The table lists the surface energy and mean nearest-neighbour distance of 10 films with (10-10) faces, calculated with Stillinger-Weber in LAMMPS 22 Jul 2025.

```
crystal,crystal structure,film,surface energy (J/m²),mean nearest-neighbour distance (Å)
HgSe(10-10),wurtzite,15.1 Å,0.46,2.634
ZnTe(10-10),wurtzite,15.1 Å,0.62,2.642
Zn2CdHg3Se3S3(10-10),P31m,6.2 Å,0.78,2.455
Cd6TeSe2S3(10-10),P31m,19.5 Å,0.80,2.564
CdS(10-10),wurtzite,10.7 Å,0.80,2.526
ZnSe(10-10),wurtzite,14.0 Å,0.82,2.454
Zn3Cd3TeSe3S2(10-10),P31m,18.9 Å,0.86,2.466
Zn2SeS(10-10),P6_3mc,6.7 Å,0.90,2.380
ZnS(10-10),P6_3mc,13.3 Å,1.03,2.340
GaN(10-10),wurtzite,5.6 Å,2.09,1.954
```

In most pairs of crystals, the one with the larger mean nearest-neighbour distance has the lower surface energy. Compare Cd6TeSe2S3(10-10) and Zn2CdHg3Se3S3(10-10): the mean nearest-neighbour distance is 2.564 Å against 2.455 Å, so larger for Cd6TeSe2S3(10-10), but the surface energy of Cd6TeSe2S3(10-10), 0.80 J/m², is higher than the 0.78 J/m² of Zn2CdHg3Se3S3(10-10).